**Films with (11-20) faces compared by work function, band gap, surface energy and density of states near the Fermi level**

The table below lists the calculated work function, band gap, surface energy and density of states near the Fermi level of 12 films with (11-20) faces. All values were obtained with PBE in Quantum ESPRESSO.

\begin{tabular}{lrrrrrr}
\hline
crystal & crystal structure & film & work function (eV) & band gap (eV) & surface energy (J/m²) & DOS within 0.2 eV of the Fermi level (states/eV per atom) \\
\hline
Zr3NbC4(11-20) & R-3m & 8.2 Å & 3.41 & 0.0 & 3.09 & 0.3 \\
In3NiAg(11-20) & P3m1 & 4.6 Å & 4.12 & 0.0 & 0.59 & 0.6 \\
TaNbC(11-20) & P3m1 & 7.8 Å & 3.50 & 0.0 & 3.22 & 0.6 \\
YTe(11-20) & NiAs type & 4.2 Å & 3.58 & 0.0 & 0.49 & 0.8 \\
ZnSnN2(11-20) & P-6m2 & 7.4 Å & 4.47 & 0.0 & 0.83 & 0.3 \\
TaNbSi(11-20) & P3m1 & 6.7 Å & 3.95 & 0.0 & 1.30 & 0.7 \\
TaNbC2(11-20) & P-6m2 & 7.8 Å & 4.17 & 0.0 & 3.37 & 0.7 \\
TiNbN2(11-20) & P3m1 & 6.4 Å & 3.43 & 0.0 & 1.29 & 0.6 \\
CuRh(11-20) & WC type & 8.0 Å & 4.47 & 0.0 & 1.83 & 1.4 \\
Nb2CO(11-20) & P-6m2 & 7.5 Å & 4.01 & 0.0 & 2.48 & 0.6 \\
ZrNbC2(11-20) & R-3m & 6.5 Å & 3.54 & 0.0 & 3.07 & 0.4 \\
ScNb(11-20) & WC type & 6.1 Å & 3.14 & 0.0 & 1.35 & 1.5 \\
\hline
\end{tabular}

The surface energy ranges from 0.49 J/m² for YTe(11-20) to 3.37 J/m² for TaNbC2(11-20). The work function does not follow the surface energy in any evident way for this set of crystals. Among the entries, 5 contain carbon. Their mean surface energy is 3.05 J/m², compared with 1.10 J/m² for the rest.